Calculated maximum shift of a host atom and outward shift of the neighbours for point defects in crystals that contain zinc

Below are the maximum shift of a host atom and outward shift of the neighbours of 7 point defects in crystals that contain zinc. All values were calculated with PET-OMat-S using UPET.

```
crystal      crystal structure                                             defect  max. shift of a host atom (Å)  mean outward shift of neighbours (Å)
Zn3Te2Se                  P3m1                Te-on-Se antisite, cell of 24 atoms                            0.2                                  0.12
ZnCr2Se4                spinel                       Se vacancy, cell of 27 atoms                            0.7                                  0.25
MgZn2Te3                 P-4m2         Te vacancy (site 1 of 4), cell of 23 atoms                            1.2                                 -0.24
NaZnAs                  P4/nmm                       As vacancy, cell of 23 atoms                            0.2                                 -0.15
ZnAlGaO4                  Imma                       Al vacancy, cell of 27 atoms                            0.3                                  0.23
Mg6ZnO7                   C2/m         Mg vacancy (site 2 of 3), cell of 41 atoms                            0.1                                  0.13
Zn3Cd2Te4Se                R3m  Zn-on-Te antisite (site 4 of 4), cell of 30 atoms                            0.4                                  0.09
```

With 0.25 Å, the Se vacancy in ZnCr2Se4 has the largest outward shift of the neighbours listed, while the Te vacancy in MgZn2Te3 has the smallest at -0.24 Å. In these data, maximum shift of a host atom and outward shift of the neighbours do not appear to be related in any clear way. Outward shift of the neighbours averages 0.15 Å among the 3 crystals that contain selenium and -0.01 Å among the others.